Computed volume per atom, band gap and density for a set of crystals of space group P-43m

Calculations with PBE+D3 in SIESTA provided the volume per atom, band gap and density of 10 crystals of space group P-43m, which are presented in the following table.

\begin{tabular}{lrrr}
\hline
crystal & volume per atom (Å³) & band gap (eV) & density (g/cm³) \\
\hline
Mg4TeSe3 & 28.071 & 2.346 & 3.4 \\
Mg3ZnTe4 & 32.593 & 2.039 & 4.1 \\
MgZn3Te4 & 30.327 & 1.464 & 5.0 \\
Al3InAs4 & 24.777 & 1.344 & 4.2 \\
AlIn3P4 & 24.789 & 1.244 & 4.1 \\
Ga3InN4 & 12.743 & 0.964 & 6.2 \\
Al3InSb4 & 31.332 & 0.900 & 4.5 \\
GaIn3N4 & 15.014 & 0.000 & 6.5 \\
Hg4Te3Se & 33.789 & 0.000 & 7.8 \\
In4PN3 & 18.439 & 0.000 & 6.0 \\
\hline
\end{tabular}

- The highest density in the table belongs to Hg4Te3Se, with 7.8 g/cm³. At the other end of the range lies Mg4TeSe3, with 3.4 g/cm³.
- An inverse relation between band gap and density is apparent. Crystals whose band gap is larger generally have a lower density, though not in every case.
- One departure from the trend concerns MgZn3Te4 and AlIn3P4. With 1.464 eV against 1.244 eV, MgZn3Te4 has the larger band gap, but its density (5.0 g/cm³) is higher than that of AlIn3P4 (4.1 g/cm³).